## Calculated maximum shift of a host atom and outward shift of the neighbours across point defects in crystals that contain indium

In what follows, 12 point defects in crystals that contain indium are compared by their maximum shift of a host atom and outward shift of the neighbours, all calculated with PBEsol in Quantum ESPRESSO 7.5.

| crystal | crystal structure | defect | max. shift of a host atom (Å) | mean outward shift of neighbours (Å) |
|---|---|---|---|---|
| MgTiAlInN4 | P3m1 | Mg vacancy, cell of 31 atoms | 0.105 | 0.028 |
| GaInP2 | P3m1 | Ga-on-P antisite (next to 1 Ga and 3 In), cell of 36 atoms | 0.163 | 0.045 |
| InTlN2 | P3m1 | In-on-Tl antisite (site 2 of 2), cell of 32 atoms | 0.085 | -0.072 |
| GaInN2 | P3m1 | In vacancy (site 2 of 2), cell of 31 atoms | 0.184 | 0.108 |
| ScInCu2O4 | P-3m1 | In-on-Sc antisite, cell of 32 atoms | 0.051 | 0.050 |
| Nb3In | Pm-3n | In-on-Nb antisite, cell of 32 atoms | 0.156 | 0.051 |
| AlIn3N4 | P3m1 | In vacancy (site 2 of 3), cell of 31 atoms | 0.322 | 0.180 |
| ScIn3 | Cu3Au type | In-on-Sc antisite, cell of 32 atoms | 0.024 | 0.024 |
| YScIn2N4 | P4/mmm | N vacancy (next to 2 In and 4 Y), cell of 31 atoms | 0.087 | 0.003 |
| InTlS2 | R-3m | In-on-Tl antisite, cell of 28 atoms | 0.014 | -0.014 |
| GaInAsN | P3m1 | In-on-Ga antisite (next to 1 N), cell of 32 atoms | 0.166 | 0.166 |
| Al3InO6 | R3 | In-on-Al antisite (site 2 of 3), cell of 40 atoms | 0.206 | 0.149 |

Between the In-on-Tl antisite in InTlS2 and the In vacancy in AlIn3N4 lies the full spread in maximum shift of a host atom, from 0.014 Å to 0.322 Å. Crystals with a larger outward shift of the neighbours mostly have a larger maximum shift of a host atom as well. Against this tendency, the In-on-Sc antisite in ScInCu2O4 has a larger outward shift of the neighbours than the Mg vacancy in MgTiAlInN4 (0.050 Å against 0.028 Å) but a smaller maximum shift of a host atom (0.051 Å against 0.105 Å). For the 3 crystals that contain aluminium, the maximum shift of a host atom averages 0.211 Å, whereas the other crystals average 0.103 Å.